Calculation setup: PBE, code Quantum ESPRESSO 7.5. The table gives volume per atom, density and density of states near the Fermi level for 13 crystals that contain aluminium.

| crystal | volume per atom (Å³) | density (g/cm³) | DOS within 0.2 eV of the Fermi level (states/eV per atom) |
|---|---|---|---|
| CaYAl8 (Cmmm) | 20.5 | 2.8 | 0.5 |
| MnAl4Ni (I4/mmm) | 15.4 | 4.0 | 0.4 |
| VAl (WC type) | 14.5 | 4.5 | 0.7 |
| NbAl3 (I4/mmm) | 16.0 | 4.5 | 0.1 |
| AlFe (CsCl type) | 11.9 | 5.8 | 1.1 |
| AlNi4Si (P-6m2) | 11.3 | 7.1 | 0.5 |
| Al3WN4 (P2/m) | 9.2 | 7.2 | 0.3 |
| Al3Ir (P6_3/mmc) | 15.6 | 7.3 | 0.2 |
| NbAlCoRu (P4mm) | 14.0 | 8.3 | 0.7 |
| Al2Cu3Ru3 (R-3m) | 13.5 | 8.4 | 0.7 |
| Al2CoIr (P4/mmm) | 12.7 | 10.0 | 0.3 |
| AlCu3Pt (R3m) | 13.4 | 10.2 | 0.4 |
| LaAlInAu3 (P2/m) | 21.6 | 11.2 | 0.5 |

The density of LaAlInAu3 is the highest in the set (11.2 g/cm³), and that of CaYAl8 is the lowest (2.8 g/cm³). There is no discernible trend of volume per atom with density among these entries.

For reference: density = mean atomic mass / volume per atom. In u and Å³, the factor 1.6605 converts the result to g/cm³. Al3WN4 and Al3Ir have nearly the same density (7.2 g/cm³ and 7.3 g/cm³) but clearly different volume per atom (9.2 Å³ and 15.6 Å³).